## Nitrogen interstitials: calculated defect formation energy, density of states near the Fermi level and maximum shift of a host atom

This table gathers calculated values of the defect formation energy, density of states near the Fermi level and maximum shift of a host atom for 10 nitrogen interstitials. All of them come from PBEsol calculations run in the unnamed code.

| crystal | crystal structure | defect | defect formation energy (eV) | DOS within 0.4 eV of the Fermi level (states/eV per atom) | max. shift of a host atom (Å) |
|---|---|---|---|---|---|
| Al7Ni | C2/m | N interstitial, cell of 33 atoms | -0.94 | 0.4 | 0.16 |
| AgMo3 | P2/m | N interstitial, cell of 25 atoms | -0.82 | 0.7 | 0.19 |
| Zr3HfCN3 | Amm2 | N interstitial, cell of 33 atoms | 2.55 | 0.3 | 0.21 |
| Fe7Pt | Im-3m | N interstitial, cell of 33 atoms | -0.23 | 0.8 | 0.32 |
| In3Cu8Sn | R3m | N interstitial, cell of 37 atoms | 2.27 | 0.3 | 0.39 |
| CrMoCN | P-6m2 | N interstitial, cell of 33 atoms | 3.69 | 0.4 | 0.52 |
| V6WN7 | R-3 | N interstitial, cell of 29 atoms | 4.06 | 0.5 | 0.58 |
| PdPt3Si4 | Pm | N interstitial, cell of 33 atoms | 1.21 | 0.2 | 0.61 |
| NiB | Cmcm | N interstitial, cell of 25 atoms | 4.22 | 0.4 | 0.62 |
| RuO2 | Pa-3 | N interstitial, cell of 25 atoms | 5.15 | 0.5 | 0.69 |

The values for maximum shift of a host atom and density of states near the Fermi level appear unrelated in this table. Of the crystals in the table, the N interstitial in Fe7Pt has the highest density of states near the Fermi level, at 0.8 states/eV per atom, and the N interstitial in PdPt3Si4 the lowest density of states near the Fermi level, at 0.2 states/eV per atom.

The defect energies are for neutral defects, where atoms are exchanged with the pure elements.